Below are calculated electron affinity and band gap for 12 films that contain cadmium. The calculations used AM05 and ran in SIESTA.

| crystal | crystal structure | film | electron affinity (eV) | band gap (eV) |
|---|---|---|---|---|
| Cd3Hg3Te2S4(11-20) | – | 7 Å, S at the surface | 4.8 | 0.75 |
| CdSiP2(11-20) | – | 8 Å, P at the surface | 4.5 | 0.49 |
| Cd3Hg3Te2Se4(11-20) | – | 7 Å, Se at the surface | 4.5 | 0.97 |
| Cd2Si2AsP3(11-20) | – | 8 Å, As at the surface | 4.4 | 0.48 |
| MgCd2HgSe4(010) | Cm | 10.7 Å | 4.3 | 1.44 |
| Cd2Si2SbP3(11-20) | – | 8 Å, Sb at the surface | 4.2 | 0.40 |
| CdHgTeSe(11-20) | R3m | 8.9 Å | 4.2 | 1.07 |
| ZnCd2SeS2(11-20) | P3m1 | 8.3 Å | 3.9 | 1.98 |
| Cd3TeSeS(010) | Cm | 6.5 Å | 3.8 | 1.75 |
| HgCdTe2(11-20) | – | 7 Å, Te at the surface | 3.8 | 1.30 |
| Cd2SeS(11-20) | R3m | 4.2 Å | 3.6 | 2.27 |
| Zn3Cd2S5(11-20) | R3m | 3.9 Å | 3.3 | 2.91 |

The electron affinity ranges from 3.3 eV for Zn3Cd2S5(11-20) up to 4.8 eV for Cd3Hg3Te2S4(11-20). The band gap and the electron affinity tend to move in opposite directions. Where the band gap is larger, the electron affinity is usually smaller. Cd3Hg3Te2Se4(11-20) and Cd2Si2SbP3(11-20) go against the trend. The band gap is 0.97 eV for Cd3Hg3Te2Se4(11-20) and 0.40 eV for Cd2Si2SbP3(11-20). But the electron affinity is 4.5 eV for Cd3Hg3Te2Se4(11-20) and 4.2 eV for Cd2Si2SbP3(11-20), so it is larger for Cd3Hg3Te2Se4(11-20). Likewise, compare Cd3Hg3Te2S4(11-20) with Cd2Si2AsP3(11-20). The band gap is 0.75 eV for Cd3Hg3Te2S4(11-20) and 0.48 eV for Cd2Si2AsP3(11-20). The electron affinity is 4.8 eV for Cd3Hg3Te2S4(11-20) and 4.4 eV for Cd2Si2AsP3(11-20). Here the crystal with the larger band gap has the electron affinity that is larger. Group the crystals by whether they contain sulfur. The 5 that do have a mean electron affinity of 3.9 eV. The others have 4.3 eV.